Computed band gap, surface energy and mean nearest-neighbour distance of films with (110) faces that contain antimony

This table gives computed band gap, surface energy and mean nearest-neighbour distance for 8 films with (110) faces that contain antimony. The calculations used LDA as implemented in VASP.

| crystal | crystal structure | film | band gap (eV) | surface energy (J/m²) | mean nearest-neighbour distance (Å) |
|---|---|---|---|---|---|
| Sb4Te5Se(110) | C2/m | 7.1 Å | 0.377 | 0.41 | 2.77 |
| InSb(110) | zinc blende | 4.6 Å | 0.996 | 0.45 | 2.76 |
| ZnSnSb2(110) | I-42d | 8.8 Å | 0.000 | 0.63 | 2.64 |
| GaSb(110) | zinc blende | 6.5 Å | 0.000 | 0.68 | 2.62 |
| RhSb3(110) | Im-3 | 16.3 Å | 0.000 | 1.22 | 2.56 |
| CoOsSb4(110) | P2/m | 5.6 Å | 0.000 | 0.70 | 2.48 |
| MnNi2Sb(110) | Heusler | 8.3 Å | 0.000 | 1.28 | 2.46 |
| IrSbS(110) | Pmn2_1 | 12.1 Å | 0.304 | 1.21 | 2.40 |

At 1.28 J/m², MnNi2Sb(110) shows the highest surface energy of the set. Sb4Te5Se(110) shows the lowest, with 0.41 J/m². In most cases, the crystals with a larger mean nearest-neighbour distance have a lower surface energy. The trend does not hold for RhSb3(110) and CoOsSb4(110). RhSb3(110) has a mean nearest-neighbour distance of 2.56 Å, which is larger than the 2.48 Å of CoOsSb4(110). Its surface energy of 1.22 J/m² is still higher than the 0.70 J/m² of CoOsSb4(110).